**Crystals of space group P6_3/mmc: degree of spin polarisation near the Fermi level, density and maximum atomic spin moment**

13 crystals of space group P6_3/mmc are listed below with their degree of spin polarisation near the Fermi level, density and maximum atomic spin moment. All values were calculated with PBE in VASP.

```
crystal	degree of spin polarisation (%)	density (g/cm³)	max. spin moment of an atom (μB)
Co3Ir	4	13.01	1.501
Co3Mo	12	9.86	0.387
GaRu3	15	11.03	0.242
Ce3Al	32	7.20	0.438
InFeO3	33	5.97	3.750
InCoCu	39	8.92	1.271
InCoNi	48	9.11	0.789
Ni2Pd	78	9.69	0.792
InCoO3	81	6.43	1.451
PrAuSn	81	9.70	2.068
CsTiBr3	83	4.21	1.153
CsCuCl3	99	3.57	0.531
TiHI	100	3.91	1.499
```

The highest density belongs to Co3Ir, at 13.01 g/cm³. The lowest density belongs to CsCuCl3, at 3.57 g/cm³. A higher density mostly goes with a lower degree of spin polarisation near the Fermi level in this table. PrAuSn has a higher density than InFeO3 (9.70 g/cm³ against 5.97 g/cm³). Its degree of spin polarisation near the Fermi level is nevertheless higher: 81 % against 33 %. Ni2Pd and Ce3Al also go against the tendency. The density of Ni2Pd is higher (9.69 g/cm³ vs. 7.20 g/cm³), but its degree of spin polarisation near the Fermi level (78 %) is higher than that of Ce3Al (32 %). Co3Mo and Ni2Pd have nearly the same density (9.86 g/cm³ and 9.69 g/cm³) but clearly different degree of spin polarisation near the Fermi level (12 % and 78 %). The mean density is 9.47 g/cm³ among the 5 crystals that contain cobalt and 6.91 g/cm³ among the others.